Crystals of space group R3m that contain copper: Young's modulus and elastic constant C44

Using SevenNet-0 as implemented in SevenNet, the Young's modulus and elastic constant C44 were computed for 12 crystals of space group R3m that contain copper. The table summarizes these values.

| crystal | Young's modulus (GPa) | C44 (GPa) |
|---|---|---|
| Co3NiCu | 150.15 | 35.93 |
| Cu3AgPt | 107.71 | 30.44 |
| AlCuO2 | 98.52 | 27.52 |
| Co2CuAg | 94.35 | 22.23 |
| Al2CuAg | 83.55 | 38.06 |
| Zn3Cu2O5 | 73.48 | 22.64 |
| Mg2Cu3O5 | 62.97 | 16.88 |
| GaCuO2 | 60.00 | 17.06 |
| Ti4CrFe2Cu | 42.36 | 35.49 |
| ZnCuSe2 | 35.06 | 10.40 |
| In7Cu4Sb | 29.45 | 10.21 |
| CuSbSO | 23.52 | 2.75 |

The highest elastic constant C44 in the table belongs to Al2CuAg (38.06 GPa), while CuSbSO has the lowest (2.75 GPa). In general, the Young's modulus is higher where the elastic constant C44 is higher, with some exceptions.

Not every pair follows this rule. With 35.49 GPa against 22.23 GPa, Ti4CrFe2Cu has a higher elastic constant C44 than Co2CuAg, but its Young's modulus is lower: 42.36 GPa compared with 94.35 GPa. Al2CuAg also departs from the tendency. Its elastic constant C44 of 38.06 GPa is higher than the 30.44 GPa of Cu3AgPt, yet its Young's modulus, 83.55 GPa, is lower than that of Cu3AgPt, which is 107.71 GPa. A similar elastic constant C44 does not guarantee a similar Young's modulus. For Co3NiCu the two values are 35.93 GPa and 150.15 GPa, and for Ti4CrFe2Cu they are 35.49 GPa and 42.36 GPa. Grouping the table shows a difference in elastic constant C44: a mean of 30.24 GPa for the 3 crystals that contain silver, and 19.88 GPa for the rest.